The table below lists the minimum direct gap, effective hole mass and effective electron mass of 9 crystals of three elements, all calculated with LDA in VASP. The crystal structures used here had been relaxed beforehand with another method, PBEsol.

```
crystal   structure  minimum direct gap (eV)  hole mass (mₑ)  electron mass (mₑ)
Rb4Br3Cl      Im-3m                    3.979             1.0                0.31
GeSO3        P2_1/m                    3.177             1.5                0.78
Zn3HgSe4         Cm                    0.359             0.1                0.04
Al2AsP          R3m                    2.110             0.3                0.32
Ba3In2O6     I4/mmm                    1.415             1.0                0.31
Na2WO4       spinel                    4.913             4.3                0.53
ScAlO3           Cm                    4.189             3.2                0.78
Hf3Ge3N8         R3                    1.373             1.3                0.32
LaOF           R-3m                    4.169             2.1                1.65
```

The minimum direct gap ranges from 0.359 eV for Zn3HgSe4 up to 4.913 eV for Na2WO4. If we order the crystals by minimum direct gap, the effective hole mass mostly increases along the list, so a larger minimum direct gap tends to come with a larger effective hole mass.

A case that runs against it is Al2AsP, whose minimum direct gap of 2.110 eV exceeds the 1.373 eV of Hf3Ge3N8, while its effective hole mass of 0.3 mₑ is smaller than the value for Hf3Ge3N8, 1.3 mₑ. Among the crystals, 5 contain oxygen. Their mean minimum direct gap is 3.573 eV, against 1.955 eV for the others.